### A table of Young's modulus, longitudinal speed of sound and Debye temperature for crystals of space group I4/mmm

For 9 crystals of space group I4/mmm, the Young's modulus, longitudinal speed of sound and Debye temperature were calculated with MACE-MPA-0 in MACE, and the results are collected below. The mean atomic mass in the table is not a result of the calculations but follows directly from the formula.

| crystal | Young's modulus (GPa) | mean atomic mass (u) | longitudinal speed of sound (km/s) | elastic Debye temperature (K) |
|---|---|---|---|---|
| Zr2HfCN2 | 415 | 66.8 | 7.3 | 615.30 |
| K2Na2HCl3 | 26 | 28.9 | 4.1 | 263.58 |
| CaGe2 | 37 | 61.8 | 3.9 | 202.65 |
| Cu2Ir | 143 | 106.4 | 4.2 | 279.57 |
| Zr2Hf3O10 | 255 | 58.5 | 6.5 | 495.85 |
| Ni2PdSi6 | 84 | 43.6 | 6.1 | 338.37 |
| Ni3PtSi4Ge4 | 96 | 64.5 | 5.1 | 302.47 |
| TiNb4N5 | 286 | 49.0 | 7.5 | 569.86 |
| TaNb4N5 | 219 | 62.3 | 6.6 | 439.33 |

At 7.5 km/s, the longitudinal speed of sound of TiNb4N5 is the highest in the table. At the other end stands CaGe2, whose longitudinal speed of sound of 3.9 km/s is the lowest. On the whole, the longitudinal speed of sound is higher where the Debye temperature is higher, although the rule is not strict. Zr2HfCN2 and TiNb4N5 provide a counterexample. The Debye temperature of Zr2HfCN2 is higher (615.30 K against 569.86 K), but the longitudinal speed of sound of Zr2HfCN2 is lower (7.3 km/s against 7.5 km/s). The 3 crystals that contain nitrogen have a mean longitudinal speed of sound of 7.1 km/s, against 5.0 km/s for the others.